This table holds calculated values of change in volume per atom, density of states near the Fermi level and substitution energy for 8 gold-doped crystals that contain silver. The calculations used PBEsol and were run in VASP.

| crystal | crystal structure | defect | change in volume (%) | DOS within 0.4 eV of the Fermi level (states/eV per atom) | substitution energy (eV) |
|---|---|---|---|---|---|
| ScAg | CsCl type | Au-doped, cell of 32 atoms | -0.14 | 1.0 | -1.13 |
| Zr2Ag | I4/mmm | Au-doped, cell of 27 atoms | -0.07 | 0.8 | -0.98 |
| TiAg | P4/nmm | Au-doped, cell of 32 atoms | -0.03 | 0.6 | -0.63 |
| Al2CuAg | P4mm | Au-doped, cell of 32 atoms | 0.03 | 0.4 | -0.48 |
| Ag | hcp | Au-doped, cell of 36 atoms | 0.04 | 0.3 | -0.17 |
| Ag5Pb2O6 | P-31m | Au-doped, cell of 26 atoms | 0.06 | 0.1 | 0.82 |
| AlAg | R-3m | Au-doped, cell of 32 atoms | 0.08 | 0.3 | -0.53 |
| TaAlNiAg | F-43m | Au-doped, cell of 32 atoms | 1.58 | 0.5 | 0.52 |

As the change in volume per atom grows, the substitution energy tends to grow with it, though not in every case. Compare Au-doped AlAg and Au-doped Ag: the change in volume per atom is 0.08 % for Au-doped AlAg and 0.04 % for Au-doped Ag, while the substitution energy is -0.53 eV and -0.17 eV. Against the tendency, the substitution energy of Au-doped AlAg is lower. Among the 3 crystals that contain aluminium, the change in volume per atom averages 0.56 %. Outside this group the average is -0.03 %. Each defect is neutral, and its energy assumes atoms are exchanged with the pure elements.